## Calculated band gaps of crystals with the zinc-blende structure

The table covers 7 crystals with the zinc-blende structure. Its columns give the band gaps, as calculated with WC in ABINIT. Before the calculations, all structures were relaxed with r2SCAN. The mean atomic mass depends only on the formula. The calculations do not affect it.

```
crystal  mean atomic mass (u)  band gap (eV)
PtSb                   158.42          0.000
GeS                     52.34          0.000
GaSb                    95.74          0.000
CdTe                   120.00          0.538
SnC                     65.36          0.659
SiC                     20.05          1.275
AlAs                    50.95          1.334
```

The band gap and the mean atomic mass tend to move in opposite directions. A larger band gap usually goes with a lower mean atomic mass. CdTe and GeS are an exception. CdTe has the larger band gap (0.538 eV against 0.000 eV). Yet its mean atomic mass is higher, at 120.00 u against 52.34 u.